**Overview of minimum direct gaps in crystals of four elements**

For 16 crystals of four elements, the minimum direct gaps were calculated with HSEsol using the unnamed plane-wave code, and the results are given below. Before these calculations, all structures had been relaxed with r2SCAN. The column for mean atomic mass is derived from the formula alone.

| crystal | structure | minimum direct gap (eV) | mean atomic mass (u) |
|---|---|---|---|
| Ga2In4As3P3 | P3m1 | 0.68 | 76.4 |
| GaInAu2O4 | C2/m | 1.17 | 80.3 |
| LaMnPO | P4/nmm | 1.83 | 60.2 |
| KZr2BiO6 | Fm-3m | 1.91 | 52.7 |
| KHf2BiO6 | Fm-3m | 2.03 | 70.1 |
| Ba2ZrPbO6 | P4/mmm | 2.12 | 66.9 |
| GaInCu2O4 | C2/m | 2.13 | 47.0 |
| GaInAg2O4 | C2/m | 2.15 | 58.0 |
| NaInSnO4 | Pmc2_1 | 3.25 | 45.8 |
| Sc3AlGa2N6 | Cm | 3.29 | 32.1 |
| LiInSnO4 | Pmc2_1 | 3.63 | 43.5 |
| Zr2HfGeO8 | Amm2 | 4.23 | 46.8 |
| ZrHfSi2O8 | C2/m | 4.29 | 37.8 |
| Ba3Nb2ZnO9 | P-3m1 | 4.52 | 53.8 |
| La2Y2Sc2O9 | P3m1 | 4.58 | 46.0 |
| Y2HfSiO7 | Cm | 6.26 | 45.1 |

Where the minimum direct gap is larger, the mean atomic mass is usually lower. Against this tendency, Ba3Nb2ZnO9 combines a larger minimum direct gap than NaInSnO4 (4.52 eV against 3.25 eV) with a mean atomic mass that is higher (53.8 u against 45.8 u).

Another counterexample is found in La2Y2Sc2O9 and Sc3AlGa2N6. With 4.58 eV, La2Y2Sc2O9 has a larger minimum direct gap than Sc3AlGa2N6 with 3.29 eV, while its mean atomic mass (46.0 u) is higher than that of Sc3AlGa2N6 (32.1 u). In the series GaInCu2O4 2.13 eV, GaInAg2O4 2.15 eV, GaInAu2O4 1.17 eV, one element moves down its group, but the minimum direct gap neither rises nor falls throughout. Of all entries, Y2HfSiO7 has the largest minimum direct gap, 6.26 eV, and Ga2In4As3P3 the smallest, 0.68 eV.